We calculate the density and volume per atom of 17 crystals of space group C2 with PET-MAD-S 1.6+D3(BJ), using UPET, and collect the results in the table below. Note the difference in origin: the calculations give the other values, while the formula gives the mean atomic mass.

\begin{tabular}{lrrr}
\hline
crystal & mean atomic mass (u) & density (g/cm³) & volume per atom (Å³) \\
\hline
Ta3NbP4 & 94.96 & 10.173 & 15.499 \\
TaNbP2 & 83.95 & 8.953 & 15.571 \\
Mg2CdHg3Te6 & 127.37 & 6.191 & 34.163 \\
CdCuAgGeTe4 & 108.36 & 6.027 & 29.856 \\
In2Ag2Te3Se & 113.39 & 5.920 & 31.809 \\
TeSe & 103.29 & 5.604 & 30.603 \\
Ga2In2As3P & 78.10 & 5.312 & 24.416 \\
AlGa3In2As6 & 76.28 & 5.235 & 24.194 \\
In6SbAsP4 & 84.12 & 5.149 & 27.127 \\
BiSbBr6 & 101.27 & 4.912 & 34.237 \\
YSc4Al4GaN10 & 29.32 & 4.806 & 10.132 \\
Sc2In2As3F3 & 60.13 & 4.625 & 21.591 \\
Na8Ti3SnO12 & 26.59 & 4.035 & 10.942 \\
Al2Cu2SeS3 & 44.53 & 3.937 & 18.782 \\
TiCdCl6 & 46.62 & 3.093 & 25.030 \\
AlGaCl6 & 38.68 & 2.864 & 22.424 \\
CO2 & 14.67 & 2.701 & 9.019 \\
\hline
\end{tabular}

- Of all entries, BiSbBr6 shows the largest volume per atom (34.237 Å³) and CO2 the smallest (9.019 Å³).
- You can see a tendency for the mean atomic mass to be higher where the volume per atom is larger.
- The tendency breaks for TiCdCl6 and Ta3NbP4. With 25.030 Å³ against 15.499 Å³, the volume per atom of TiCdCl6 is larger, yet its mean atomic mass (46.62 u) is lower than that of Ta3NbP4 (94.96 u).